## Calculated mean nearest-neighbour distance and density of crystals of space group C2/m

For 8 crystals of space group C2/m, the table reports the mean nearest-neighbour distance and density as calculated with MACE-MPA-0 in MACE 0.3.16.

| crystal | mean nearest-neighbour distance (Å) | density (g/cm³) |
|---|---|---|
| Ge3SnO8 | 1.9218 | 6.18 |
| YAl5N6 | 2.0515 | 4.45 |
| Ca4RhIrO8 | 2.0886 | 5.38 |
| KLaHf2O6 | 2.1048 | 5.48 |
| Sr4RhSbO8 | 2.1477 | 5.65 |
| TaNb3C4 | 2.2371 | 9.27 |
| Co3Bi2S2 | 2.3170 | 8.65 |
| Ni2PdPt | 2.6240 | 12.89 |

A higher density generally goes along with a larger mean nearest-neighbour distance in this table, although the trend is not strict. Ge3SnO8 runs against this trend. Its density is higher than that of Ca4RhIrO8 (6.18 g/cm³ against 5.38 g/cm³), yet its mean nearest-neighbour distance is smaller (1.9218 Å against 2.0886 Å). Averaged over the 4 crystals that contain oxygen, the density is 5.67 g/cm³. The remaining crystals average 8.81 g/cm³.